Calculated transverse speed of sound, volume per atom and band gap of crystals that contain lead

For each of 11 crystals that contain lead the table gives transverse speed of sound, volume per atom and band gap from PBE calculations run in SIESTA 5.4.2.

| crystal | structure | transverse speed of sound (km/s) | volume per atom (Å³) | band gap (eV) |
|---|---|---|---|---|
| SrPbS2O6 | Pm | 2.281 | 15.1 | 3.659 |
| HfPbO3 | cubic perovskite | 2.969 | 14.4 | 2.352 |
| SnPbBi2O6 | R-3 | 2.038 | 17.4 | 1.533 |
| SrTi2PbO6 | Fm-3m | 3.973 | 12.4 | 1.855 |
| LiPb | CsCl type | 1.321 | 23.1 | 0.000 |
| Sc2SnPbO6 | R-3 | 3.088 | 14.8 | 2.751 |
| Pb2SeS | P4/mmm | 1.950 | 29.2 | 0.498 |
| SrPbO2 | P4/mmm | 2.543 | 18.0 | 0.430 |
| RuPbO3 | cubic perovskite | 2.618 | 12.8 | 0.000 |
| PbSe | rock salt | 1.886 | 30.6 | 0.574 |
| CuPbO2 | P4/mmm | 2.329 | 14.2 | 0.000 |

The highest transverse speed of sound belongs to SrTi2PbO6, at 3.973 km/s, and the lowest transverse speed of sound to LiPb, at 1.321 km/s. On the whole, the transverse speed of sound is lower for crystals whose volume per atom is larger. The tendency fails for Sc2SnPbO6 compared with RuPbO3. Its volume per atom is larger (14.8 Å³ against 12.8 Å³), but its transverse speed of sound is higher (3.088 km/s against 2.618 km/s). The 8 crystals that contain oxygen have a mean transverse speed of sound of 2.730 km/s, the others one of 1.719 km/s.

PBE tends to overestimate volumes slightly. The densities are therefore slightly below measured ones.